For 10 point defects in crystals that contain silicon, the maximum atomic spin moment, change in volume per atom and maximum gap near the Fermi level were calculated with r2SCAN, using the unnamed plane-wave code, and are collected in the table.

| crystal | crystal structure | defect | max. spin moment of an atom (μB) | change in volume (%) | max. gap near the Fermi level (eV) |
|---|---|---|---|---|---|
| ZnAg2SiO4 | Pc | As-doped, cell of 32 atoms | 0.202 | 3.2 | 0.21 |
| Si | Cmcm | Mo-doped, cell of 36 atoms | 1.415 | 1.2 | 0.47 |
| TiSiC2 | R3m | P-doped, cell of 48 atoms | 0.101 | 2.1 | 0.64 |
| CdSiP2 | I-42d | Ti-doped, cell of 40 atoms | 1.334 | -0.3 | 0.65 |
| In2Si2O7 | Fd-3m | As-doped, cell of 44 atoms | 0.218 | 5.2 | 1.04 |
| ZnSiO3 | Imm2 | 8.33% N | 0.536 | 1.1 | 1.63 |
| MgSiN2 | Pna2_1 | 12.5% Se | 0.079 | 12.2 | 1.92 |
| Si3N4 | P31c | Ag-doped, cell of 56 atoms | 0.266 | 1.7 | 3.90 |
| SiO2 | I-42d | Bi-doped, cell of 48 atoms | 0.171 | 2.9 | 4.16 |
| SrSiO3 | C2/c | Ga-doped, cell of 30 atoms | 0.263 | 1.9 | 4.90 |

In general, the maximum atomic spin moment is smaller where the change in volume per atom is larger. Not all crystals follow this pattern. For As-doped In2Si2O7, the change in volume per atom is 5.2 % and thus larger than the 2.1 % of P-doped TiSiC2, while the maximum atomic spin moment of As-doped In2Si2O7 (0.218 μB) is larger than that of P-doped TiSiC2 (0.101 μB).